Here, 9 crystals of space group P4/mmm that contain platinum are listed with their mean nearest-neighbour distance, density and net spin moment per atom. Each value was computed with PBE in VASP. PBE usually gives volumes slightly larger than measured. So the densities come out slightly too low.

| crystal | mean nearest-neighbour distance (Å) | density (g/cm³) | net moment per atom (μB) |
|---|---|---|---|
| Fe8Co7Pt | 2.4693 | 9.29 | 2.166 |
| Sr2MnPtO6 | 2.1052 | 7.03 | 0.318 |
| MnFePt2 | 2.6945 | 14.35 | 1.895 |
| Fe9PdPt2 | 2.6328 | 10.65 | 2.105 |
| Mn5Pt2Re | 2.6292 | 13.48 | 0.392 |
| Fe6Pd5Pt | 2.6874 | 10.62 | 1.630 |
| NiAgPt2 | 2.7578 | 15.41 | 0.257 |
| MnNi5Pt6 | 2.6501 | 15.41 | 0.783 |
| MnCo2Ni2Pt2Ru | 2.5421 | 12.61 | 1.112 |

When the mean nearest-neighbour distance is larger, the density is usually higher too. Comparing Fe6Pd5Pt and Mn5Pt2Re shows an exception. The mean nearest-neighbour distance is larger for Fe6Pd5Pt (2.6874 Å) than for Mn5Pt2Re (2.6292 Å). The density, however, is lower for Fe6Pd5Pt (10.62 g/cm³) than for Mn5Pt2Re (13.48 g/cm³).